This table contains 13 crystals that contain sulfur together with their volume per atom and density. None of the values were taken from elsewhere, since I calculated all of them with PET-MAD-S 1.6+D3(BJ) in UPET.

| crystal | structure | volume per atom (Å³) | density (g/cm³) |
|---|---|---|---|
| AlCuS2 | I-42d | 18.1 | 3.55 |
| Zn3SeS2 | P3m1 | 20.3 | 4.63 |
| MgZnSeS | P3m1 | 22.4 | 3.72 |
| TiSn4Se2S8 | P3m1 | 22.8 | 4.55 |
| NaBiS2 | Pmmn | 23.3 | 5.28 |
| Sn4Se3S5 | Cm | 24.1 | 5.01 |
| MgCd5S6 | Cm | 24.5 | 4.40 |
| CdS | P6_3mc | 25.0 | 4.80 |
| HgS | zinc blende | 25.7 | 7.51 |
| Sb4Se3S3 | P2_1/m | 26.2 | 5.20 |
| BiSbTeS2 | R3m | 27.7 | 6.25 |
| In8TeSe6S | Cm | 29.6 | 5.44 |
| Zn2Cd4Te5S | P1 | 30.4 | 5.70 |

- At the top of the range for volume per atom is Zn2Cd4Te5S with 30.4 Å³, and at the bottom is AlCuS2 with 18.1 Å³.
- In general I found that a higher density goes together with a larger volume per atom, but not in every case.
- An example that breaks the pattern is NaBiS2 compared with CdS. Its density (5.28 g/cm³) is higher than that of CdS (4.80 g/cm³), and still its volume per atom (23.3 Å³) is smaller than the 25.0 Å³ of CdS.
- In this report, density is calculated as the mean atomic mass in u divided by the volume per atom in Å³, multiplied by 1.6605 to obtain g/cm³.